Crystals of the NiAs type that contain tellurium: formation energy, density and lattice parameter a

The table lists formation energy, density and lattice parameter a for 8 crystals of the NiAs type that contain tellurium. All values were calculated with PET-MAD-S 1.6 in UPET 0.3.1.

| crystal | formation energy (eV/atom) | density (g/cm³) | a (Å) |
|---|---|---|---|
| PbTe | -0.496 | 7.837 | 4.57 |
| LaTe | -1.764 | 6.315 | 4.50 |
| CdTe | -0.393 | 6.973 | 4.30 |
| YTe | -1.547 | 6.039 | 4.27 |
| PdTe | -0.362 | 8.873 | 4.19 |
| ScTe | -1.362 | 5.561 | 4.17 |
| ZnTe | -0.238 | 6.701 | 4.07 |
| NbTe | -0.210 | 8.488 | 3.63 |

There is a tendency here. A higher formation energy mostly means a smaller lattice parameter a. PbTe and YTe are one exception. The formation energy of PbTe is higher (-0.496 eV/atom against -1.547 eV/atom). But its lattice parameter a is larger (4.57 Å against 4.27 Å). The largest lattice parameter a in the table belongs to PbTe. The smallest belongs to NbTe. Going down a group gives this series: ScTe 4.17 Å, YTe 4.27 Å, LaTe 4.50 Å. Each step increases the lattice parameter a.